### Calculated elastic constant C44, longitudinal speed of sound and transverse speed of sound of crystals of space group P-6m2

The table lists the elastic constant C44, longitudinal speed of sound and transverse speed of sound of 10 crystals of space group P-6m2, calculated with PET-OMAD-S in UPET. The mean atomic mass is not a calculated result. It follows from the formula.

| crystal | C44 (GPa) | mean atomic mass (u) | longitudinal speed of sound (km/s) | transverse speed of sound (km/s) |
|---|---|---|---|---|
| BaNaAs | 9.2 | 78.4 | 3.3 | 1.71 |
| Sc3Hf | 28.8 | 78.3 | 4.1 | 2.29 |
| Hf2Be2AlSb | 95.5 | 87.3 | 4.7 | 2.64 |
| Ta6AlSnC4 | 102.2 | 106.6 | 5.0 | 2.64 |
| Zr4AlGe | 53.0 | 77.4 | 5.2 | 2.89 |
| W2SiC | 241.1 | 101.9 | 6.0 | 3.40 |
| MgTiIn2N4 | 80.6 | 44.7 | 6.3 | 2.99 |
| HfTiN2 | 120.5 | 63.6 | 6.6 | 3.82 |
| NbW2CN2 | 209.4 | 83.4 | 6.8 | 3.90 |
| Ti2NCl | 118.4 | 36.3 | 7.5 | 4.64 |

The transverse speed of sound mostly follows the elastic constant C44. A crystal whose elastic constant C44 is higher usually also has a higher transverse speed of sound. An exception appears with W2SiC, whose elastic constant C44 of 241.1 GPa exceeds that of Ti2NCl (118.4 GPa). Its transverse speed of sound, 3.40 km/s, is nevertheless lower than that of Ti2NCl, 4.64 km/s. Among the 3 crystals that contain carbon, the elastic constant C44 averages 184.2 GPa. The other crystals average 72.3 GPa.